Below you will find 16 crystals that contain antimony. Their volume per atom and density were calculated with LDA, and Quantum ESPRESSO was the program used. Measured volumes are usually slightly larger than those from LDA, so the calculated densities are slightly too high. These results do not tell us which of the crystals can be made. Some of them have only ever existed on paper.

| crystal | structure | volume per atom (Å³) | density (g/cm³) |
|---|---|---|---|
| SrSb | P-62m | 34.540 | 5.0 |
| AlIn2Sb3 | P3m1 | 31.684 | 5.4 |
| BaCd2Sb2 | P-3m1 | 30.277 | 6.6 |
| KMgSb | P4/nmm | 29.427 | 3.5 |
| In6Sb2As3P | Pmm2 | 28.873 | 5.7 |
| In2SbP | P-4m2 | 28.852 | 5.5 |
| In4SbAs3 | Pmm2 | 28.806 | 5.8 |
| Al3GaSb4 | Pm | 28.194 | 4.7 |
| GaSb | zinc blende | 27.583 | 5.8 |
| MgHgSb | half-Heusler | 25.416 | 7.5 |
| Sb2Se3 | R-3m | 25.351 | 6.3 |
| LiLaCdSb2 | Pmmm | 24.407 | 6.8 |
| ScSb | rock salt | 23.641 | 5.9 |
| Mg2AgAuSb2 | P-4m2 | 21.778 | 7.6 |
| TaSb2 | C2/m | 21.677 | 10.8 |
| Mg2AgPdSb2 | P-4m2 | 20.820 | 6.7 |

The largest volume per atom belongs to SrSb, at 34.540 Å³. At the other end sits Mg2AgPdSb2, whose volume per atom of 20.820 Å³ is the smallest in the table. One trend stands out: when the density is higher, the volume per atom is in most cases smaller.

Not every pair follows it. Compare BaCd2Sb2 and Al3GaSb4: the density of BaCd2Sb2 is 6.6 g/cm³, that of Al3GaSb4 is 4.7 g/cm³, but for the volume per atom we find 30.277 Å³ for BaCd2Sb2 and 28.194 Å³ for Al3GaSb4, so the volume per atom of BaCd2Sb2 is larger. Since density is mean atomic mass divided by volume per atom, a larger volume can be outweighed by heavier atoms. That is what happens for BaCd2Sb2: its mean atomic mass is 121 u, against 80 u for Al3GaSb4, so it ends up denser despite its larger volume per atom. Look at BaCd2Sb2 next to Mg2AgPdSb2. Both have about the same density (6.6 g/cm³ against 6.7 g/cm³), but the volume per atom is 30.277 Å³ for BaCd2Sb2 and 20.820 Å³ for Mg2AgPdSb2.